## Table of minimum direct gap, width of the top valence band, c/a ratio and volume per atom for crystals of two elements

This table collects our r2SCAN+rVV10 results for the minimum direct gap, width of the top valence band, c/a ratio and volume per atom of 10 crystals of two elements. We run all calculations in the unnamed plane-wave code.

```
crystal               minimum direct gap (eV)  top valence band width (eV)    c/a  volume per atom (Å³)
InSe (P6_3/mmc)                          0.85                         1.76  4.215                 29.56
BN (P6_3/mmc)                            5.18                         3.33  2.610                  8.83
CrI3 (BiI3 type)                         1.45                         0.62  2.887                 34.11
CrCl3 (R-3)                              2.50                         1.16  2.892                 22.09
SiO2 (CdI2 type)                         7.49                         1.30  1.701                  9.35
ZrS2 (CdI2 type)                         1.81                         1.97  1.595                 22.84
HfO2 (CdI2 type)                         5.42                         1.05  1.412                 13.69
CoBr2 (CdI2 type)                        1.55                         0.98  1.636                 24.31
WSe2 (2H-MoS2 type)                      1.61                         1.58  3.985                 20.67
MoTe2 (2H-MoS2 type)                     1.09                         1.07  4.004                 25.68
```

We see minimum direct gap and c/a ratio move in opposite directions in most rows: a crystal with a larger minimum direct gap usually has a smaller c/a ratio. CrCl3 and CoBr2 go against this tendency: CrCl3 has the larger minimum direct gap (2.50 eV against 1.55 eV), yet its c/a ratio is larger, 2.892 against 1.636.